Calculated longitudinal speed of sound, Poisson's ratio and mean nearest-neighbour distance of crystals that contain tellurium

This entry collects calculated values of the longitudinal speed of sound, Poisson's ratio and mean nearest-neighbour distance for 14 crystals that contain tellurium. All calculations were carried out in the unnamed plane-wave code at the PBE level.

```
crystal             longitudinal speed of sound (km/s)  Poisson's ratio  mean nearest-neighbour distance (Å)
Cd2Hg3Te3Se2 (Cm)                                 2.88            0.339                               2.7524
FeTeS (Pmn2_1)                                    5.77            0.198                               2.3674
Ge3SnTe2Se2 (Pm)                                  3.18            0.261                               2.7622
ZnCd3Te2Se2 (Fmm2)                                3.40            0.329                               2.6295
Zn3HgTe2SeS (Cm)                                  3.59            0.307                               2.5150
CsYZnTe3 (Cmcm)                                   2.48            0.272                               2.9611
Sb2Te2S (P2_1/m)                                  2.02            0.231                               2.7732
ZnHg2TeS2 (Imm2)                                  3.29            0.332                               2.4931
RuTe2 (Pa-3)                                      4.96            0.224                               2.6754
W2TeO9 (Cmmm)                                     7.30            0.226                               1.9129
CdHg2Te3 (P3m1)                                   2.76            0.334                               2.8730
Pb4Te2SeS (P2/m)                                  3.16            0.254                               3.1151
Cd6TeSe5 (P3m1)                                   3.37            0.353                               2.6977
LiInTeSe (P3m1)                                   3.07            0.334                               2.8786
```

The largest mean nearest-neighbour distance in the table belongs to Pb4Te2SeS (3.1151 Å), the smallest to W2TeO9 (1.9129 Å). Taken as a whole, the data suggest that a larger mean nearest-neighbour distance is usually accompanied by a lower longitudinal speed of sound. One departure from this pattern concerns Pb4Te2SeS and Sb2Te2S. The mean nearest-neighbour distance of Pb4Te2SeS is larger (3.1151 Å against 2.7732 Å), while its longitudinal speed of sound is higher (3.16 km/s against 2.02 km/s).